# Iron vacancies and their calculated outward shift of the neighbours and density of states near the Fermi level

We calculated the outward shift of the neighbours and density of states near the Fermi level of 14 iron vacancies with PBEsol as implemented in the unnamed code, and the table that follows reports the values obtained.

```
crystal	crystal structure	defect	mean outward shift of neighbours (Å)	DOS within 0.4 eV of the Fermi level (states/eV per atom)
Fe6PdPt	P4/mmm	Fe vacancy (next to 8 Fe and 4 Pd), cell of 31 atoms	-0.05	1.17
FeCo3	P4/mmm	Fe vacancy, cell of 31 atoms	-0.06	1.16
MnFe2Ni5	C222	Fe vacancy, cell of 31 atoms	-0.03	1.11
Fe7Ni	Cmmm	Fe vacancy (site 4 of 4), cell of 31 atoms	-0.05	1.05
Fe3P	I-4	Fe vacancy (next to 10 Fe and 4 P), cell of 31 atoms	-0.03	1.00
ZrHfFe4	P-6m2	Fe vacancy (site 3 of 3), cell of 35 atoms	-0.02	0.99
Fe3Sn	Fm-3m	Fe vacancy (next to 4 Fe and 4 Sn), cell of 31 atoms	-0.08	0.89
Fe7Pt	Im-3m	Fe vacancy (next to 8 Fe), cell of 31 atoms	-0.07	0.84
FeGe	P2_13	Fe vacancy, cell of 31 atoms	-0.04	0.81
Fe6CoPt	R-3m	Fe vacancy (next to 3 Co, 10 Fe and 1 Pt), cell of 31 atoms	-0.02	0.81
Fe2O3	R-3c	Fe vacancy, cell of 39 atoms	0.08	0.74
LuScFe4O8	C2/m	Fe vacancy (site 1 of 2), cell of 27 atoms	0.22	0.51
MgFe4GeO8	F-43m	Fe vacancy, cell of 27 atoms	0.19	0.49
Cr2FeO4	spinel	Fe vacancy, cell of 27 atoms	0.09	0.39
```

Of all the crystals listed, the Fe vacancy in Fe6PdPt shows the highest density of states near the Fermi level (1.17 states/eV per atom) and the Fe vacancy in Cr2FeO4 the lowest (0.39 states/eV per atom). Crystals with a higher density of states near the Fermi level tend to have a smaller outward shift of the neighbours, although the trend is not strict.

An exception to the trend appears when the Fe vacancy in MnFe2Ni5 is compared with the Fe vacancy in Fe7Pt. The density of states near the Fermi level of the Fe vacancy in MnFe2Ni5, 1.11 states/eV per atom, is higher than that of the Fe vacancy in Fe7Pt, 0.84 states/eV per atom, and still its outward shift of the neighbours is larger, −0.03 Å against −0.07 Å. Averaged over the 4 crystals that contain oxygen, the density of states near the Fermi level comes to 0.53 states/eV per atom, compared with 0.98 states/eV per atom for the others.